Crystals of space group P-3m1 that contain oxygen with their computed lattice parameter a and formation energy

For 6 crystals of space group P-3m1 that contain oxygen, the table gives the lattice parameter a and formation energy. These are calculated values, obtained with r2SCAN+D4 in VASP 6.6.1. Unlike the other columns, the mean atomic mass comes from the formula alone and needs no calculation.

\begin{tabular}{lrrr}
\hline
crystal & mean atomic mass (u) & a (Å) & formation energy (eV/atom) \\
\hline
La2SO2 & 68.4 & 4.043 & -3.5804 \\
Pr2SO2 & 69.2 & 3.952 & -3.5673 \\
Lu2SO2 & 82.8 & 3.702 & -3.5484 \\
Mg3H4O5 & 13.1 & 3.068 & -2.1090 \\
Cd3H4O5 & 35.1 & 3.451 & -1.1866 \\
CdH2O2 & 29.3 & 3.514 & -1.1854 \\
\hline
\end{tabular}

As a rough rule in this set, the larger the lattice parameter a, the lower the formation energy, with some pairs breaking the pattern. Compare CdH2O2 with Mg3H4O5. The lattice parameter a is 3.514 Å for CdH2O2 and 3.068 Å for Mg3H4O5, so CdH2O2 has the larger lattice parameter a. Even so, its formation energy is higher: -1.1854 eV/atom against -2.1090 eV/atom. Of all entries, La2SO2 has the largest lattice parameter a (4.043 Å) and Mg3H4O5 has the smallest lattice parameter a (3.068 Å).